### Crystals that contain oxygen: band gaps

With PBE in PySCF, the band gaps were calculated for 15 crystals that contain oxygen. The table collects the results. For the crystal structures, a prior relaxation with PBEsol was used. Mean atomic masses are derived from the formulas and do not come from the calculations.

```
crystal	structure	mean atomic mass (u)	band gap (eV)
Lu2O3	P-3m1	79.6	3.947
Gd2O3	P-3m1	72.5	3.779
ZrO2	fluorite	41.1	3.380
TiO2	P3_221	26.6	3.343
HfSiO4	P-4m2	45.1	2.277
CuScO2	P6_3/mmc	35.1	2.203
Lu2O3	P6/mmm	79.6	1.987
SnO2	P3_221	50.2	1.838
RbNbO3	P4mm	45.3	1.649
SiGeSn2O8	Pm	38.8	1.412
WMoO6	Cmm2	47.0	0.983
Tl2PbO3	Cmcm	110.7	0.000
YbYAl2O6	P-3m1	41.2	0.000
TaPO4	Cmmm	46.0	0.000
La2AlRuO6	P4/mmm	50.2	0.000
```

As far as this table goes, band gap does not follow mean atomic mass in any clear way. Similar mean atomic mass (45.1 u for HfSiO4, 46.0 u for TaPO4) goes here with a clearly different band gap (2.277 eV and 0.000 eV).